Calculated values of band gap, ionisation energy and electron affinity for 18 films with (11-20) faces that contain tin are collected in the table. All calculations used r2SCAN and were run in VASP. Geometries come from a separate, earlier relaxation with PBE.

```
crystal            crystal structure              film  band gap (eV)  ionisation energy (eV)  electron affinity (eV)
SnPbSe2(11-20)                  R-3m             8.7 Å            1.1                    4.73                     3.6
SnPbO2(11-20)                    R3m             7.6 Å            1.6                    4.84                     3.2
SnGeSiC(11-20)                  P3m1             7.5 Å            0.3                    4.73                     4.4
SnPb4Se5(11-20)                 R-3m             8.7 Å            1.2                    4.75                     3.6
SnPbSeS(11-20)                   R3m             8.5 Å            1.3                    4.69                     3.4
GeSn(11-20)                     R-3m   6.6 Å, H-capped            1.0                    4.86                     3.9
GeSnSe2(11-20)                   R3m             8.2 Å            1.1                    5.01                     4.0
Sn3Te2Se(11-20)                P-3m1             8.9 Å            0.8                    4.72                     3.9
Si2GeSn(11-20)                  P3m1   4.1 Å, H-capped            3.0                    5.64                     2.6
Si3Sn(11-20)                    P3m1  12.2 Å, H-capped            1.1                    4.55                     3.5
BaSnF6(11-20)                    R-3            11.4 Å            5.8                    9.72                     3.9
Si3SnC4(11-20)                   R3m             8.1 Å            0.2                    5.09                     4.8
Si2Ge3Sn(11-20)                 P3m1   4.1 Å, H-capped            2.2                    5.18                     3.0
Ge2SnTeSe2(11-20)               P3m1             8.3 Å            1.0                    5.02                     4.1
Rb2SnF6(11-20)                 P-3m1             9.3 Å            5.7                    8.63                     2.9
SnPb2SeS2(11-20)                P3m1             4.3 Å            1.7                    4.82                     3.2
SnPbTeS(11-20)                   R3m             8.8 Å            1.2                    4.73                     3.6
Sn2Pb3SeS4(11-20)                R3m             8.5 Å            1.3                    4.63                     3.3
```

The electron affinity broadly decreases as the band gap increases across the table. One departure from this trend concerns BaSnF6(11-20) and Sn2Pb3SeS4(11-20). Although the band gap of BaSnF6(11-20) is larger (5.8 eV versus 1.3 eV), its electron affinity is larger (3.9 eV versus 3.3 eV). With a band gap of 5.8 eV, BaSnF6(11-20) nearly matches Rb2SnF6(11-20) at 5.7 eV, yet the electron affinity differs markedly, 3.9 eV against 2.9 eV. The smallest band gap, 0.2 eV, belongs to Si3SnC4(11-20), and the largest, 5.8 eV, to BaSnF6(11-20).